For 19 crystals of space group Cmcm, we report the mean nearest-neighbour distance and refractive index as obtained from calculations with PBE, run in VASP. The mean atomic mass listed here follows from the formula and is therefore independent of the calculations.

| crystal | mean nearest-neighbour distance (Å) | mean atomic mass (u) | long-wavelength refractive index |
|---|---|---|---|
| CaBi2O4 | 2.3665 | 74.6 | 2.68 |
| NaMgVO4 | 1.8400 | 23.2 | 1.84 |
| LiTaO3 | 1.9177 | 47.2 | 1.79 |
| NaClO4 | 1.6240 | 20.4 | 1.47 |
| MgHfO3 | 2.0670 | 50.2 | 2.07 |
| Li4GeS4 | 2.3167 | 25.4 | 2.11 |
| LiMgVO4 | 1.8086 | 20.9 | 1.89 |
| Li4SiO4 | 1.7889 | 13.3 | 1.65 |
| CsCu2Br3 | 2.6806 | 83.3 | 1.87 |
| K2AgSb | 3.1649 | 77.0 | 2.71 |
| RbAuSe | 2.8038 | 120.5 | 2.10 |
| Li4GeO4 | 1.8623 | 18.3 | 1.72 |
| KTaO3 | 2.0440 | 53.6 | 1.65 |
| NaHO | 1.4259 | 13.3 | 1.53 |
| K2AgP | 2.9157 | 54.3 | 2.54 |
| NbAsO4 | 1.8933 | 38.6 | 2.58 |
| Li4GeS2O2 | 2.0231 | 21.8 | 1.95 |
| BiAsO4 | 1.8227 | 58.0 | 2.13 |
| LiClO4 | 1.5605 | 17.7 | 1.51 |

Across the table, crystals with a larger mean nearest-neighbour distance tend to have a higher refractive index as well, although the trend is not strict. An example that runs the other way is CsCu2Br3, whose mean nearest-neighbour distance of 2.6806 Å is larger than the 1.8933 Å of NbAsO4, while its refractive index, 1.87, is lower than the 2.58 found for NbAsO4. The 3 crystals that contain sodium have a mean refractive index of 1.61, compared with 2.06 for the rest. The refractive index is highest for K2AgSb, with 2.71, and lowest for NaClO4, with 1.47.